The 10 crystals of three elements in the following table were each treated with PBEsol in VASP, and the table shows the calculated transverse speed of sound, birefringence and electronic permittivity.

| crystal | structure | transverse speed of sound (km/s) | birefringence, extraordinary less ordinary index | electronic relative permittivity |
|---|---|---|---|---|
| ScInO3 | P3m1 | 2.636 | -0.099 | 5.18 |
| LaAlO3 | R-3c | 3.151 | -0.018 | 4.75 |
| AlGa2N3 | P3m1 | 4.599 | -0.006 | 5.41 |
| CaMg3Se4 | Pm-3m | 3.124 | 0.000 | 6.67 |
| SrSnO3 | cubic perovskite | 3.874 | 0.000 | 4.30 |
| K4I3Cl | Pm-3m | 1.508 | 0.000 | 2.79 |
| Sr3PbTe4 | Pm-3m | 1.920 | 0.000 | 9.21 |
| LiAlC | half-Heusler | 7.297 | 0.000 | 7.33 |
| Rb2MoO4 | spinel | 2.145 | 0.000 | 2.89 |
| AlPO4 | I-4 | 3.148 | 0.003 | 2.15 |

The highest transverse speed of sound here is that of LiAlC, 7.297 km/s, and the lowest is found for K4I3Cl, 1.508 km/s. No clear trend links the electronic permittivity to the transverse speed of sound in these results.